**Computed refractive index, birefringence and mean nearest-neighbour distance for crystals of three elements**

For 11 crystals of three elements, the refractive index, birefringence and mean nearest-neighbour distance were calculated with r2SCAN. The calculations were performed with the unnamed plane-wave code, and the results are collected in the table.

\begin{tabular}{lrrrr}
\hline
crystal & structure & long-wavelength refractive index & birefringence, extraordinary less ordinary index & mean nearest-neighbour distance (Å) \\
\hline
Al3InAs4 & P-43m & 2.999 & 0.000 & 2.49 \\
ZnBe3Te4 & P-43m & 2.668 & 0.000 & 2.49 \\
SrTiO3 & cubic perovskite & 2.374 & 0.000 & 2.12 \\
Zn6SeS5 & P31m & 2.354 & 0.025 & 2.34 \\
SiPbO3 & cubic perovskite & 2.332 & 0.000 & 2.01 \\
TiSnO4 & I4\_1md & 2.316 & 0.152 & 1.97 \\
BaTiO3 & R3m & 2.290 & -0.110 & 2.05 \\
Zr3SnO8 & I-42m & 2.222 & -0.106 & 2.04 \\
ZrHfO4 & P-4m2 & 2.214 & -0.120 & 2.07 \\
ZrSnO4 & I4\_1/a & 2.189 & -0.087 & 2.01 \\
LuBO3 & R-3c & 1.806 & -0.080 & 1.55 \\
\hline
\end{tabular}

The mean nearest-neighbour distances and refractive indices in the table are broadly correlated: crystals with a larger mean nearest-neighbour distance mostly show a higher refractive index. An exception to this trend is ZrHfO4: its mean nearest-neighbour distance is larger than that of SiPbO3 (2.07 Å vs 2.01 Å), yet its refractive index is lower (2.214 vs 2.332). An additional case in which the trend is not obeyed is given by Zr3SnO8 and TiSnO4. Of the two, the larger mean nearest-neighbour distance is found for Zr3SnO8, at 2.04 Å versus 1.97 Å, while the refractive index of Zr3SnO8 is lower, at 2.222 versus 2.316.